### Shortest interatomic distance and density across a set of elemental crystals

We start from 14 elemental crystals. For each of them the table gives the shortest interatomic distance and density, calculated at the LDA level with the unnamed code.

| crystal | structure | shortest distance (Å) | density (g/cm³) |
|---|---|---|---|
| Ir | fcc | 2.695 | 23.06 |
| Pt | fcc | 2.754 | 21.92 |
| W | bcc | 2.715 | 19.81 |
| Rh | fcc | 2.655 | 12.91 |
| Ru | hcp | 2.615 | 12.82 |
| Pd | fcc | 2.716 | 12.49 |
| Ag | fcc | 2.829 | 11.18 |
| Mo | bcc | 2.695 | 10.58 |
| Nb | bcc | 2.813 | 9.01 |
| Zr | hcp | 3.127 | 6.95 |
| Ti | hcp | 2.807 | 4.93 |
| C | diamond | 1.529 | 3.62 |
| Al | fcc | 2.817 | 2.84 |
| Si | diamond | 2.339 | 2.37 |

In this table the shortest interatomic distance and the density show no clear relation to each other.